We calculated the ionisation energy and band gap of 10 films with (11-20) faces that contain nitrogen. The method was HSE06@PBE, and the program was GPAW. All calculations start from structures that LDA had already relaxed.

\begin{tabular}{lrrrr}
\hline
crystal & crystal structure & film & ionisation energy (eV) & band gap (eV) \\
\hline
BN(11-20) & wurtzite & 3.8 Å & 7.0 & 3.5 \\
NaCNO(11-20) & R3m & 5.2 Å & 6.9 & 5.7 \\
ZnSiN2(11-20) & R3m & 4.5 Å & 6.5 & 2.4 \\
GaAlN2(11-20) & P3m1 & 4.7 Å & 6.2 & 2.9 \\
Zr2SN2(11-20) & P6\_3/mmc & 7.1 Å & 6.2 & 2.7 \\
GaInN2(11-20) & P3m1 & 10.0 Å & 6.0 & 1.7 \\
Al2Ga2In2As5N(11-20) & – & 8 Å, N at the surface & 5.4 & 1.6 \\
B2PN(11-20) & R3m & 8.6 Å & 5.2 & 1.1 \\
Y2Ga5In3N10(11-20) & – & 8 Å, Y at the surface & 4.4 & 2.3 \\
SrHfN2(11-20) & R-3m & 6.6 Å & 3.4 & 1.9 \\
\hline
\end{tabular}

The ionisation energy of BN(11-20) is the highest in this set, at 7.0 eV. At the other end, SrHfN2(11-20) has an ionisation energy of 3.4 eV. There is a tendency for band gap and ionisation energy to move in the same direction. Crystals with a larger band gap mostly show a higher ionisation energy. Y2Ga5In3N10(11-20) and GaInN2(11-20) run against this trend. Y2Ga5In3N10(11-20) has the larger band gap (2.3 eV against 1.7 eV). Yet its ionisation energy is lower, at 4.4 eV against 6.0 eV.